Table of lattice parameter a, band gap and density for crystals of space group P4

The table holds calculated lattice parameter a, band gap and density. It covers 9 crystals of space group P4. The calculations used PBEsol in VASP 6.6.1. The mean atomic mass is not a calculated result. It follows from the formula.

| crystal | mean atomic mass (u) | a (Å) | band gap (eV) | density (g/cm³) |
|---|---|---|---|---|
| CrW2MoO12 | 44.2 | 5.11 | 0.000 | 5.644 |
| W3SeO12 | 51.4 | 5.14 | 0.000 | 6.752 |
| CrW3O12 | 49.7 | 5.15 | 0.000 | 6.293 |
| BaSrLa2Cu2B2O10 | 45.1 | 5.49 | 0.000 | 5.999 |
| TaV2PO10 | 33.8 | 6.30 | 1.234 | 4.747 |
| NbCrS2O10 | 26.4 | 6.44 | 0.000 | 3.866 |
| TaV2SbO10 | 40.3 | 6.74 | 1.501 | 5.279 |
| TaV2BiO10 | 46.6 | 6.79 | 0.437 | 5.815 |
| TaNbV2O10 | 38.3 | 6.79 | 1.683 | 4.816 |

There is a positive tendency. Where the band gap is larger, the lattice parameter a is mostly larger too. Not every pair fits. For TaV2SbO10 the band gap is 1.501 eV and the lattice parameter a is 6.74 Å. For TaV2BiO10 they are 0.437 eV and 6.79 Å. The lattice parameter a of TaV2SbO10 is smaller, although its band gap is larger. For the 3 crystals that contain tungsten, the lattice parameter a averages 5.13 Å. The remaining crystals average 6.42 Å.